Density of states near the Fermi level and maximum shift of a host atom of point defects in crystals that contain bismuth

Here you find 14 point defects in crystals that contain bismuth, each with its density of states near the Fermi level and maximum shift of a host atom. These numbers come from PBE calculations run in the unnamed code.

```
crystal,crystal structure,defect,DOS within 0.4 eV of the Fermi level (states/eV per atom),max. shift of a host atom (Å)
Nb6BiSb,Pm-3,"Bi vacancy, cell of 31 atoms",0.89,0.073
Li4CuAgBi2,R3m,"Cu vacancy, cell of 31 atoms",0.11,0.354
Zr3Mo3Bi2,R32,"Bi vacancy, cell of 31 atoms",0.86,0.523
HfPdBi,I4mm,"Bi-on-Pd antisite, cell of 27 atoms",0.59,0.266
BaPd2BiSb,Pmm2,"Bi interstitial, cell of 31 atoms",0.44,2.565
HfPtBi,I4mm,"Hf-on-Bi antisite, cell of 27 atoms",0.55,0.204
Rb2Bi3,Fmmm,"Rb vacancy (8-fold site), cell of 29 atoms",0.43,0.220
Bi,R-3m,"H interstitial, cell of 33 atoms",0.27,0.239
CuAuSnBi,P3m1,"Sn-on-Cu antisite, cell of 36 atoms",0.39,0.216
BaBiO3,C2/m,"Bi vacancy (site 1 of 2), cell of 29 atoms",0.10,0.310
GaInAg9Bi,P3m1,"Ag interstitial, cell of 37 atoms",0.29,2.499
Ba3Sr3GaBiO2,P-4m2,"Ba vacancy (14-fold site), cell of 29 atoms",0.33,0.611
Ga2BiSb,R3m,"Ga vacancy (next to 1 Bi and 3 Sb), cell of 27 atoms",0.32,0.484
Y2BiO2,I4/mmm,"O vacancy, cell of 24 atoms",0.23,0.105
```

Knowing the density of states near the Fermi level of a crystal here does not tell you much about its maximum shift of a host atom. The Bi vacancy in Nb6BiSb has the highest density of states near the Fermi level of all entries (0.89 states/eV per atom), while the Bi vacancy in BaBiO3 has the lowest (0.10 states/eV per atom). The 3 crystals that contain oxygen have a mean density of states near the Fermi level of 0.22 states/eV per atom, while the others average 0.47 states/eV per atom.